We calculated the lattice parameter a and formation energy of 16 crystals of space group P31m that contain selenium with PET-OMat-S+D3(BJ), using UPET 0.3.1, and collected the results in the table below.

| crystal | a (Å) | formation energy (eV/atom) |
|---|---|---|
| Hf3SeS5 | 6.282 | −1.645 |
| Hf3Se5S | 6.417 | −1.401 |
| Mg3Zn3TeSe5 | 7.179 | −0.878 |
| Mg2Zn3SnSe3S3 | 6.858 | −0.786 |
| MgZn3Be2Se6 | 6.757 | −0.769 |
| MgZn3Cd2Se6 | 7.137 | −0.694 |
| Al5GaIn6Se6S6 | 6.585 | −0.617 |
| Cd6TeSe2S3 | 7.418 | −0.567 |
| MgZn3Pb2Se6 | 7.152 | −0.557 |
| MgZn3Sn2Se6 | 7.045 | −0.530 |
| Ga6In6TeSe5S6 | 6.642 | −0.519 |
| Ga2In2TeSeS2 | 6.724 | −0.461 |
| Cd3Te2Se | 7.815 | −0.410 |
| Pt3Se5S | 6.449 | −0.407 |
| Sn3Se5S | 6.615 | −0.406 |
| Ga6In6Te5SeS6 | 6.811 | −0.400 |

The lattice parameter a is largest for Cd3Te2Se (7.815 Å) and smallest for Hf3SeS5 (6.282 Å). We see no clear link between the formation energy and the lattice parameter a for these crystals. The mean lattice parameter a is 7.457 Å for the group of 3 crystals that contain cadmium, against 6.732 Å outside that group.

Not every crystal here is known to be makeable. Calculations like these cannot show that, and some exist only on paper.